This memo covers 8 films that contain iodine. Their surface energy and mean nearest-neighbour distance were calculated with SevenNet using SevenNet-l3i5, and the results are tabulated below.

| crystal | crystal structure | film | surface energy (J/m²) | mean nearest-neighbour distance (Å) |
|---|---|---|---|---|
| AlGaAg2As2I2(100) | C2 | 6.1 Å | 0.203 | 2.58 |
| ScCu2IN2(100) | I-4m2 | 4.0 Å | 0.177 | 2.07 |
| AgIO4(110) | I-42m | 14.7 Å | 0.026 | 1.90 |
| Ca4TeCI2(010) | C2/m | 4.2 Å | 0.371 | 2.63 |
| CsIBr2(10-10) | R-3m | 11.1 Å | 0.032 | 2.97 |
| CuI(110) | zinc blende | 14.8 Å | 0.104 | 2.58 |
| Cs2PtI3Cl3(11-20) | R3m | 12.1 Å | 0.031 | 2.75 |
| CsTlI2(10-10) | P-3m1 | 18.0 Å | 0.065 | 3.56 |

The highest surface energy belongs to Ca4TeCI2(010) (0.371 J/m²) and the lowest to AgIO4(110) (0.026 J/m²). The mean nearest-neighbour distance and the surface energy do not appear to be related in any consistent way here. The mean nearest-neighbour distance hardly differs between Ca4TeCI2(010) and CuI(110) (2.63 Å, 2.58 Å), whereas the surface energy does (0.371 J/m², 0.104 J/m²). Splitting the table, the 3 crystals that contain caesium give a mean surface energy of 0.043 J/m² and the others 0.176 J/m².